# Distance to the site's neighbours, change in volume per atom and density of states near the Fermi level computed for hafnium-doped crystals

For 18 hafnium-doped crystals I have put together the distance to the site's neighbours, change in volume per atom and density of states near the Fermi level below. None of these numbers are measured. They come from r2SCAN calculations run in VASP 6.6.1.

```
crystal    crystal structure                                                               defect  mean distance to neighbours (Å)  change in volume (%)  DOS within 0.4 eV of the Fermi level (states/eV per atom)
CaPd2Ge2              I4/mmm                                           Hf-doped, cell of 25 atoms                             3.24                  −2.6                                                        0.5
ZrMo2            cubic Laves                                           Hf-doped, cell of 24 atoms                             3.18                  −0.3                                                        0.6
TaV2             cubic Laves                                           Hf-doped, cell of 24 atoms                             3.01                   0.9                                                        1.5
YCuAsP                P4/nmm                                           Hf-doped, cell of 32 atoms                             2.96                  −1.7                                                        0.2
Ti3Pd5                P4/mmm                                           Hf-doped, cell of 32 atoms                             2.95                   1.0                                                        0.7
Ti                       hcp                                           Hf-doped, cell of 36 atoms                             2.95                   0.8                                                        1.2
TiAlAs                  Fdd2  Hf-doped, +2.4% biaxial strain in the (001) plane, cell of 24 atoms                             2.87                   0.6                                                        0.3
TiTaAl6               P4/mmm                                           Hf-doped, cell of 32 atoms                             2.85                   1.1                                                        0.3
Ta2NbIr              Heusler                                           Hf-doped, cell of 32 atoms                             2.82                   0.4                                                        0.5
TiAl6W                  C2/m                                           Hf-doped, cell of 48 atoms                             2.81                   0.8                                                        0.3
TiCo2            cubic Laves                                           Hf-doped, cell of 24 atoms                             2.80                   1.3                                                        1.3
TiSi2                   Fddd                                           Hf-doped, cell of 36 atoms                             2.73                   1.3                                                        0.3
W3MoSi7Ge               Amm2                                           Hf-doped, cell of 24 atoms                             2.67                   2.1                                                        0.2
TiTaC2                P4/mmm                                           Hf-doped, cell of 32 atoms                             2.25                   1.2                                                        0.3
ZrTi2N3                P-3m1                                           Hf-doped, cell of 24 atoms                             2.22                  −0.3                                                        0.4
Ti3CN2                 P-3m1                                           Hf-doped, cell of 24 atoms                             2.17                   2.1                                                        0.4
Sr2TiTaO6             P4/mmm                                           Hf-doped, cell of 40 atoms                             2.04                   1.7                                                        0.2
TiH2                fluorite                                           Hf-doped, cell of 48 atoms                             1.99                   1.4                                                        0.4
```

The distance to the site's neighbours is largest for Hf-doped CaPd2Ge2 (3.24 Å) and smallest for Hf-doped TiH2 (1.99 Å). The distance to the site's neighbours and the change in volume per atom mostly move in opposite directions here, with a larger distance to the site's neighbours usually meaning a smaller change in volume per atom. Compare Hf-doped TiTaAl6 with Hf-doped ZrTi2N3: the distance to the site's neighbours is 2.85 Å for Hf-doped TiTaAl6 and 2.22 Å for Hf-doped ZrTi2N3, so Hf-doped TiTaAl6 has the larger distance to the site's neighbours. Even so, its change in volume per atom of 1.1 % is larger than the −0.3 % of Hf-doped ZrTi2N3. A further case is Hf-doped TaV2 compared with Hf-doped Ta2NbIr. Its distance to the site's neighbours is larger, 3.01 Å rather than 2.82 Å, while its change in volume per atom is larger, 0.9 % rather than 0.4 %. A similar distance to the site's neighbours does not guarantee a similar change in volume per atom. Hf-doped YCuAsP and Hf-doped Ti3Pd5 sit at 2.96 Å and 2.95 Å, yet their change in volume per atom values are −1.7 % and 1.0 %.